For 6 crystals that contain zinc, the mean nearest-neighbour distance and density of states near the Fermi level listed here were obtained from calculations with OFR2, carried out in VASP. The column of mean atomic mass is derived from the chemical formulae rather than from the calculations.

| crystal | structure | mean nearest-neighbour distance (Å) | mean atomic mass (u) | DOS within 0.2 eV of the Fermi level (states/eV per atom) |
|---|---|---|---|---|
| Zn3BN3 | P4/mmm | 1.75 | 36 | 0.065 |
| Zn2Si | antifluorite | 2.52 | 53 | 0.206 |
| Zn3SnO | Pm-3m | 2.31 | 66 | 0.395 |
| Zr2TiZn | P4/mmm | 2.93 | 74 | 1.162 |
| Zn3Sn | Cu3Au type | 2.90 | 79 | 0.360 |
| BaZn2Ni | R3m | 2.62 | 82 | 0.644 |

- Crystals with a higher mean atomic mass tend, on the whole, to have a larger mean nearest-neighbour distance as well.
- The tendency does not hold for BaZn2Ni and Zr2TiZn. With a mean atomic mass of 82 u, BaZn2Ni lies above Zr2TiZn at 74 u, yet the mean nearest-neighbour distance of BaZn2Ni is smaller, with 2.62 Å against 2.93 Å.
- The mean nearest-neighbour distance ranges from 1.75 Å for Zn3BN3 to 2.93 Å for Zr2TiZn.